The surface energy, work function, net spin moment per atom and density of states near the Fermi level of 14 films with (110) faces have been calculated with PBE, using SIESTA. The results are collected in the following table.

```
crystal        crystal structure    film  surface energy (J/m²)  work function (eV)  net moment per atom (μB)  DOS within 0.2 eV of the Fermi level (states/eV per atom)
Fe3C2(110)                I4/mmm   4.0 Å                    0.9                4.70                       0.9                                                      0.663
MnCoSb(110)         half-Heusler   8.2 Å                    1.5                4.28                       1.0                                                      0.939
MnNi2Si(110)             Heusler   4.0 Å                    1.7                4.09                       1.1                                                      0.606
MnAl2Ni(110)              P4/mmm   9.9 Å                    1.9                4.46                       0.7                                                      0.563
AlFe(110)              CsCl type  10.1 Å                    1.9                4.30                       0.7                                                      0.980
FeCu3(110)                P4/mmm   5.4 Å                    2.0                4.29                       0.7                                                      0.697
FeNi2Pt(110)                Pmmm   6.4 Å                    2.0                5.01                       1.2                                                      1.012
Fe2NiPt(110)                Pmmm   8.6 Å                    2.1                4.80                       1.7                                                      0.875
FeCo2Si(110)             Heusler   4.0 Å                    2.2                4.51                       1.3                                                      0.820
Fe2CoNi(110)              P4/mmm   6.1 Å                    2.3                4.47                       2.1                                                      0.817
Fe2Ni(110)                I4/mmm   8.8 Å                    2.6                4.09                       2.1                                                      1.020
FeCo2Ni2(110)             I4/mmm   5.3 Å                    2.8                4.26                       1.6                                                      1.406
FeCo4(110)                I4/mmm   7.1 Å                    2.8                4.11                       1.9                                                      1.148
Fe4Ni(110)                  I4/m   9.0 Å                    2.9                3.54                       2.4                                                      1.095
```

Where the net spin moment per atom is larger, the surface energy is mostly higher too. One exception is given by MnNi2Si(110), whose net spin moment per atom (1.1 μB) is larger than that of FeCu3(110) (0.7 μB) while its surface energy (1.7 J/m²) is lower than that of FeCu3(110) (2.0 J/m²).

MnCoSb(110) and MnAl2Ni(110) also depart from the tendency. Although a larger net spin moment per atom is obtained for MnCoSb(110) (1.0 μB, compared with 0.7 μB for MnAl2Ni(110)), its surface energy of 1.5 J/m² is lower than the 1.9 J/m² found for MnAl2Ni(110). Among the crystals, 3 contain manganese. Their mean net spin moment per atom is 0.9 μB, against 1.5 μB for the remainder.